### Crystals that contain antimony: formation energy and volume per atom

Calculations with PBE in VASP 6.6.1 gave the formation energy and volume per atom of 11 crystals that contain antimony. The table below shows the results.

| crystal | structure | formation energy (eV/atom) | volume per atom (Å³) |
|---|---|---|---|
| Ga7Sb3As4 | R3 | -0.248 | 26.34 |
| TaNbSb2O10 | Pm | -1.983 | 14.15 |
| In4SbP2N | Pmm2 | 0.037 | 25.62 |
| Li2SbOF5 | P3_1 | -2.415 | 11.53 |
| SbTe4 | P4/mcc | 0.058 | 33.86 |
| Ga3InSb4 | P3m1 | -0.124 | 31.63 |
| PrNi2Sb2 | P4/nmm | -0.647 | 20.20 |
| Ge2Sb2Se5 | Cm | -0.216 | 27.13 |
| Al2Ga3Sb5 | Imm2 | -0.161 | 30.11 |
| AlGa5Sb2As4 | P1 | -0.284 | 25.69 |
| PrV2SbC | Cmcm | -0.282 | 18.15 |

Most crystals with a higher formation energy also show a larger volume per atom. The tendency does not hold for In4SbP2N and Ge2Sb2Se5. The formation energy of In4SbP2N is higher: 0.037 eV/atom against -0.216 eV/atom. But its volume per atom is smaller: 25.62 Å³ against 27.13 Å³. The formation energy ranges from -2.415 eV/atom for Li2SbOF5 to 0.058 eV/atom for SbTe4. Calculations of this kind do not show whether all of these crystals can be made. Some of them exist only on paper.